Using UPET with PET-OMat-S, I obtained the lattice parameter a, maximum zone-centre phonon frequency without LO shift and minimum optical phonon frequency of 6 crystals of space group P6/mmm that contain oxygen, listed in the table below.

| crystal | a (Å) | max. phonon at Γ, no LO shift (cm⁻¹) | min. optical phonon at Γ (cm⁻¹) |
|---|---|---|---|
| WTeO6 | 7.425 | 1000.5 | -101 |
| ReMoO6 | 7.409 | 893.5 | -137 |
| WSeO6 | 7.298 | 1029.3 | -167 |
| WMoO6 | 7.461 | 978.2 | -295 |
| NaW3O9 | 7.506 | 665.9 | -377 |
| WSO6 | 7.178 | 1080.3 | -556 |

The smallest lattice parameter a in this set is that of WSO6 (7.178 Å), and the largest is that of NaW3O9 (7.506 Å). Crystals with a higher maximum zone-centre phonon frequency without LO shift tend to have a smaller lattice parameter a, although the trend is not without exceptions. The tendency does not hold for WTeO6 and ReMoO6. The maximum zone-centre phonon frequency without LO shift of WTeO6 is higher (1000.5 cm⁻¹, against 893.5 cm⁻¹ for ReMoO6). Its lattice parameter a is larger (7.425 Å, against 7.409 Å). For the series WSO6 7.178 Å, WSeO6 7.298 Å, WTeO6 7.425 Å, in which a single element moves down its group, I find a lattice parameter a that increases at each step.

In this table I list negative frequencies for imaginary modes. An imaginary frequency shows that the structure is not stable in this form.